We report the calculated Fermi velocity and density of states near the Fermi level of 7 crystals of the WC type. All values come from PBE runs in CP2K 2026.2. All structures had been relaxed with PBEsol prior to these calculations.

```
crystal,mean Fermi velocity (×10⁵ m/s),DOS within 0.2 eV of the Fermi level (states/eV per atom)
MgCo,2.561,1.197
CoRh,3.560,1.126
CoAg,3.800,0.873
RhMo,5.017,0.919
AuPd,5.475,0.611
WP,6.909,0.376
CdAg,12.506,0.306
```

At the extremes of density of states near the Fermi level lie MgCo, with 1.197 states/eV per atom, and CdAg, with 0.306 states/eV per atom. Crystals with a higher density of states near the Fermi level tend to have a lower Fermi velocity. RhMo departs from this trend: its density of states near the Fermi level of 0.919 states/eV per atom exceeds the 0.873 states/eV per atom of CoAg, yet its Fermi velocity of 5.017 ×10⁵ m/s is higher than the 3.800 ×10⁵ m/s of CoAg. A mean density of states near the Fermi level of 1.065 states/eV per atom is found for the 3 crystals that contain cobalt, against 0.553 states/eV per atom for all others.